Results for films with (110) faces: surface energy and mean nearest-neighbour distance

The table below gives the surface energy and mean nearest-neighbour distance of 11 films with (110) faces, all calculated with PET-MAD-S 1.6+D3(BJ) in UPET 0.3.1.

```
crystal       crystal structure    film  surface energy (J/m²)  mean nearest-neighbour distance (Å)
NbP(110)                 I4_1md   4.7 Å                   2.48                               2.4901
NbAs(110)                I4_1md   6.1 Å                   2.34                               2.5512
SrO(110)              rock salt   3.6 Å                   1.20                               2.3042
Mg2Ge(110)         antifluorite   6.7 Å                   1.13                               2.7045
AlAs(110)           zinc blende  18.2 Å                   1.00                               2.4354
InP(110)            zinc blende   6.2 Å                   0.91                               2.5215
GaAs(110)           zinc blende  22.0 Å                   0.82                               2.4349
AlSb(110)           zinc blende  11.0 Å                   0.78                               2.6486
AgGaS2(110)               I-42d   4.1 Å                   0.54                               2.2625
InAgSe2(110)              I-42d   8.8 Å                   0.46                               2.5604
HgSe(110)           zinc blende   4.3 Å                   0.28                               2.5823
```

As far as this table goes, knowing the surface energy of a crystal tells you little about its mean nearest-neighbour distance. Of all the crystals here, Mg2Ge(110) has the largest mean nearest-neighbour distance (2.7045 Å) and AgGaS2(110) the smallest (2.2625 Å).